Calculations with GPAW at the SCAN level have now been completed for 11 crystals that contain lithium, and the table gives their minimum direct gaps. These results rest on structures relaxed earlier with r2SCAN. The mean atomic mass is not a calculated result but follows from the formula.

| crystal | structure | minimum direct gap (eV) | mean atomic mass (u) |
|---|---|---|---|
| LiAsH6 | R-3 | 0.9 | 11.0 |
| Li2HgSiSe4 | I-42m | 1.7 | 69.8 |
| Li3N | ReO3 type | 2.0 | 8.7 |
| Li3Sb | Fm-3m | 2.8 | 35.6 |
| LiScS2 | P3m1 | 3.0 | 29.0 |
| Li2GaInS4 | I-4 | 3.0 | 40.8 |
| LiHf2AlO6 | Pmm2 | 3.1 | 48.7 |
| NaLiNb2O6 | R3 | 3.8 | 31.2 |
| LiLaZrHfO6 | I-4 | 4.3 | 51.2 |
| Li2S | antifluorite | 5.0 | 15.3 |
| LiAsF6 | R-3 | 6.5 | 24.5 |

Across these crystals, mean atomic mass does not follow minimum direct gap in any obvious way. The largest minimum direct gap in the table belongs to LiAsF6, at 6.5 eV, and the smallest to LiAsH6, at 0.9 eV.